The following table contains the mean nearest-neighbour distance, density and formation energy of 8 crystals of space group P6_3/mmc. None of the values are measured. They were obtained from calculations with PBE in the unnamed plane-wave code.

| crystal | mean nearest-neighbour distance (Å) | density (g/cm³) | formation energy (eV/atom) |
|---|---|---|---|
| ZnPb3 | 3.367 | 10.0 | 0.119 |
| CaLaSn | 3.316 | 5.2 | −0.610 |
| Ta6In5 | 2.855 | 12.5 | 0.197 |
| Pr2Co2I | 2.800 | 7.1 | −0.643 |
| HfOs2 | 2.710 | 18.4 | −0.387 |
| Ni3W2Si | 2.469 | 12.9 | −0.296 |
| RbScO2 | 2.348 | 4.5 | −2.650 |
| Ti3AlC2 | 2.235 | 4.2 | −0.826 |

The density and the formation energy tend to rise together: most crystals with a higher density also have a higher formation energy. A case that does not fit is that of HfOs2 and ZnPb3. The density is 18.4 g/cm³ for HfOs2 and 10.0 g/cm³ for ZnPb3, and the formation energy is −0.387 eV/atom and 0.119 eV/atom, so the crystal with the higher density here has the lower formation energy. The density ranges from 4.2 g/cm³ for Ti3AlC2 to 18.4 g/cm³ for HfOs2.